# Crystals that contain manganese: net spin moments per atom

Table entries give the net spin moments per atom for 11 crystals that contain manganese. These values come from SCAN calculations carried out in VASP 6.6.1. Before these calculations, all structures were relaxed with PBEsol. Unlike the other columns, the mean atomic mass comes from the formula alone.

<table>
<tr><th>crystal</th><th>structure</th><th>net moment per atom (μB)</th><th>mean atomic mass (u)</th></tr>
<tr><td>MgMn3Cd2Te6</td><td>P4/mmm</td><td>1.221</td><td>98.3</td></tr>
<tr><td>MnPdSb</td><td>I-4m2</td><td>0.000</td><td>94.4</td></tr>
<tr><td>Mn2NiCuBiSb</td><td>Pmm2</td><td>1.499</td><td>93.8</td></tr>
<tr><td>MnFeCoPd</td><td>P4mm</td><td>0.100</td><td>69.0</td></tr>
<tr><td>MnFeCo</td><td>Cmmm</td><td>1.876</td><td>56.6</td></tr>
<tr><td>MnFe2Ni</td><td>P2/m</td><td>2.232</td><td>56.3</td></tr>
<tr><td>MnCoAs2P2</td><td>P2/m</td><td>0.178</td><td>54.3</td></tr>
<tr><td>MnS2</td><td>Pa-3</td><td>0.334</td><td>39.7</td></tr>
<tr><td>Mn2SiTeO7</td><td>Cm</td><td>0.727</td><td>34.3</td></tr>
<tr><td>LiMnCl3</td><td>R-3</td><td>1.000</td><td>33.6</td></tr>
<tr><td>MnO2</td><td>Pnnm</td><td>0.000</td><td>29.0</td></tr>
</table>

- The mean atomic mass hardly separates MnPdSb (94.4 u) from Mn2NiCuBiSb (93.8 u). The net spin moment per atom does, with 0.000 μB against 1.499 μB.
- The mean atomic mass and the net spin moment per atom appear to vary independently of each other within this set.
- The 3 crystals that contain iron have a mean net spin moment per atom of 1.403 μB. For the others, the mean is 0.620 μB.